The table below holds the formation energy, bulk modulus and volume per atom of 10 crystals of space group Cm that contain fluorine, obtained from PET-MAD-S 1.6 calculations performed in UPET 0.3.1.

```
crystal     formation energy (eV/atom)  bulk modulus (GPa)  volume per atom (Å³)
BaMgI2F2                        -2.854                  28                 27.55
Cs2LiGaHF5                      -2.641                  26                 16.93
LiAgF2                          -2.131                  65                 11.60
MgZnH3F                         -0.807                  65                  9.89
Mg2Zn2HF7                       -2.856                  92                 10.95
Ba2Ti2N3F3                      -2.437                  79                 14.46
BaMgCl2F2                       -3.273                  42                 21.20
Ba2Sn2N3F3                      -1.459                  76                 16.57
BaMgBr2F2                       -3.105                  38                 23.55
Sb4As2PNF2                      -0.405                  18                 22.97
```

A higher bulk modulus mostly goes with a smaller volume per atom. Ba2Ti2N3F3 departs from this trend: its bulk modulus of 79 GPa exceeds the 65 GPa of MgZnH3F, yet its volume per atom of 14.46 Å³ is larger than the 9.89 Å³ of MgZnH3F. Another counterexample involves BaMgI2F2 and Sb4As2PNF2. Although BaMgI2F2 has the higher bulk modulus of the two (28 GPa against 18 GPa), its volume per atom of 27.55 Å³ is larger than the value of 22.97 Å³ for Sb4As2PNF2. With 92 GPa, Mg2Zn2HF7 shows the highest bulk modulus. Sb4As2PNF2 shows the lowest, with 18 GPa.